Calculations with PET-OMat-S+D3(BJ) in UPET 0.3.1 give the transverse speed of sound, elastic constant C11 and Young's modulus for the 11 crystals of two elements in the table below.

| crystal | transverse speed of sound (km/s) | C11 (GPa) | Young's modulus (GPa) |
|---|---|---|---|
| BP (R-3m) | 7.168 | 389.7 | 353.6 |
| AlP (zinc blende) | 4.480 | 130.4 | 121.1 |
| Mg3P2 (P-3m1) | 3.741 | 123.9 | 86.3 |
| InP (wurtzite) | 2.562 | 107.6 | 80.2 |
| ZnSe (zinc blende) | 2.276 | 85.0 | 71.8 |
| InAs (zinc blende) | 2.161 | 75.8 | 66.6 |
| K2S (antifluorite) | 2.155 | 34.3 | 22.7 |
| InF3 (R-3c) | 2.116 | 44.5 | 49.4 |
| P2Se3 (R-3m) | 2.073 | 96.2 | 52.5 |
| K2Se (antifluorite) | 1.660 | 30.4 | 17.6 |
| CaTe2 (Pa-3) | 1.460 | 51.3 | 27.4 |

- Of all the crystals in the table, BP has the highest transverse speed of sound, 7.168 km/s, and CaTe2 the lowest, 1.460 km/s.
- On the whole, the transverse speed of sound is higher where the Young's modulus is higher, although this is a tendency and not a strict rule.
- P2Se3 and K2S go against the tendency. Although the Young's modulus of P2Se3 is higher (52.5 GPa versus 22.7 GPa), its transverse speed of sound is lower than that of K2S (2.073 km/s versus 2.155 km/s).
- Of the crystals in the table, 5 contain phosphorus. Their mean transverse speed of sound is 4.005 km/s, while that of the others is 1.971 km/s.